# Calculated band gap and formation energy for crystals of 5 elements

The following band gap and formation energy of 8 crystals of 5 elements were calculated with VASP 6.6.1 at the LDA level. Calculations of this kind do not show whether all of these crystals can be made. Some of them exist only on paper.

| crystal | structure | band gap (eV) | formation energy (eV/atom) |
|---|---|---|---|
| Ba3Sr3SnPbO2 | P-4m2 | 0.0 | −1.619 |
| AlIn4SbAsP3 | Pm | 0.0 | −0.184 |
| YNbSiGeSe8 | I-4m2 | 0.0 | −0.593 |
| Bi2Sb2Te2Se3S | Cm | 0.4 | −0.238 |
| ZrTiPb2S2O4 | I4mm | 1.2 | −2.224 |
| SrCaZrTiO6 | P-42_1m | 2.1 | −3.623 |
| BaSrHfSnO6 | P4mm | 2.8 | −3.220 |
| Na2Li2Ta3NbO12 | R3 | 3.3 | −2.985 |

The formation energy of AlIn4SbAsP3, −0.184 eV/atom, is the highest formation energy listed, while that of SrCaZrTiO6, −3.623 eV/atom, is the lowest formation energy. Crystals with a larger band gap mostly have a lower formation energy, though not without exception.

Bi2Sb2Te2Se3S and Ba3Sr3SnPbO2 go against this tendency: Bi2Sb2Te2Se3S has the larger band gap (0.4 eV against 0.0 eV), yet its formation energy is higher (−0.238 eV/atom against −1.619 eV/atom). Another counterexample comes from Na2Li2Ta3NbO12, whose band gap (3.3 eV) is larger than that of SrCaZrTiO6 (2.1 eV). Its formation energy, however, is higher, at −2.985 eV/atom versus −3.623 eV/atom for SrCaZrTiO6. The 5 crystals that contain oxygen have a mean formation energy of −2.734 eV/atom, the others one of −0.338 eV/atom.